Cadmium-doped crystals: substitution energy and change in volume per atom

Here we report the substitution energy and change in volume per atom for 10 cadmium-doped crystals, all calculated with r2SCAN+D3(BJ) using the unnamed plane-wave code.

| crystal | crystal structure | defect | substitution energy (eV) | change in volume (%) |
|---|---|---|---|---|
| TiAl2O5 | Cmcm | Cd-doped, cell of 48 atoms | 8.01 | 3.353 |
| SiC | P6_3mc | Cd-doped, cell of 48 atoms | 6.02 | 2.024 |
| InSe | R3m | Cd-doped, cell of 28 atoms | 0.88 | −0.778 |
| Al2GaTe3 | C2/m | Cd-doped, cell of 36 atoms | 0.76 | 0.432 |
| GaS | R-3m | Cd-doped, cell of 28 atoms | 1.29 | 0.581 |
| In3Te4 | R-3m | Cd-doped, cell of 28 atoms | 0.04 | −0.244 |
| ThAl2Au2 | P4/nmm | Cd-doped, cell of 30 atoms | 1.67 | 0.826 |
| InS | Pnnm | Cd-doped, cell of 32 atoms | 1.19 | −3.076 |
| Ga2S3 | P6_1 | Cd-doped, cell of 30 atoms | 1.29 | 1.813 |
| GaIn3Te2Se2 | P3m1 | Cd-doped, cell of 32 atoms | 0.82 | −1.100 |

As a rule, though not without exceptions, the change in volume per atom is larger where the substitution energy is higher. Compare Cd-doped InS with Cd-doped Al2GaTe3: Cd-doped InS has a higher substitution energy (1.19 eV against 0.76 eV), and still its change in volume per atom is smaller (−3.076 % against 0.432 %). Cd-doped GaIn3Te2Se2 and Cd-doped In3Te4 give another counterexample. Compared with Cd-doped In3Te4, Cd-doped GaIn3Te2Se2 shows a higher substitution energy (0.82 eV versus 0.04 eV) together with a smaller change in volume per atom (−1.100 % versus −0.244 %). The change in volume per atom ranges from −3.076 % for Cd-doped InS to 3.353 % for Cd-doped TiAl2O5. All defects are neutral. Their energies assume that atoms are exchanged with the pure elements.